### A worked example: band gap and surface energy in films with (100) faces that contain tin

Here we look at 10 films with (100) faces that contain tin. For each one, the band gap and surface energy were computed with LDA, using SIESTA 5.4.2, and the results are collected in the table.

| crystal | crystal structure | film | band gap (eV) | surface energy (J/m²) |
|---|---|---|---|---|
| SnPbTeSe(100) | P4/nmm | 4.4 Å | 1.1 | 0.37 |
| SnSiO4(100) | P-42_1m | 4.4 Å | 2.7 | 0.97 |
| Ag3Sn(100) | Pmmn | 4.8 Å | 0.0 | 1.07 |
| Cu2AuSn3(100) | C2/m | 10.9 Å | 0.0 | 1.10 |
| CuAuSn(100) | I4/mmm | 8.2 Å | 0.0 | 1.33 |
| Sr2TiSnO6(100) | I4/m | 11.1 Å | 2.7 | 1.44 |
| GeSnO4(100) | Cmmm | 9.8 Å | 0.4 | 1.52 |
| SnO2(100) | rutile | 9.5 Å | 1.3 | 1.52 |
| Ca2SnO4(100) | Pbam | 8.6 Å | 1.7 | 1.90 |
| Sc2Ni2Sn(100) | P4/mbm | 3.5 Å | 0.0 | 1.94 |

Splitting the table helps here. Crystals that contain oxygen, 5 in all, average 1.8 eV in band gap, and the rest average 0.2 eV. Knowing the surface energy of a crystal in this table tells you little about its band gap.